### Lattice parameters b of crystals of space group Pm that contain sulfur

Below are lattice parameters b of 7 crystals of space group Pm that contain sulfur. The values come from PW91 calculations run in SIESTA. The mass column is derived from the formula alone.

| crystal | mean atomic mass (u) | b (Å) |
|---|---|---|
| ZnHgSeSO8 | 42.08 | 6.438 |
| ZnHgS2O8 | 38.17 | 6.374 |
| Li2Sb2Se3S | 65.80 | 5.702 |
| LiSbSeS | 59.93 | 5.683 |
| Li2Sb2SeS3 | 54.07 | 5.658 |
| Cd2Hg2Te3S | 130.11 | 4.579 |
| ZnCdHg2S4 | 88.40 | 4.137 |

Mean atomic mass and lattice parameter b tend to move in opposite directions: where mean atomic mass is higher, lattice parameter b is usually smaller. Li2Sb2Se3S and Li2Sb2SeS3 go against this tendency. Li2Sb2Se3S has the higher mean atomic mass (65.80 u against 54.07 u), yet its lattice parameter b is larger: 5.702 Å against 5.658 Å. Averaged over the 4 crystals that contain selenium, lattice parameter b is 5.870 Å. Over the remaining crystals it is 5.030 Å.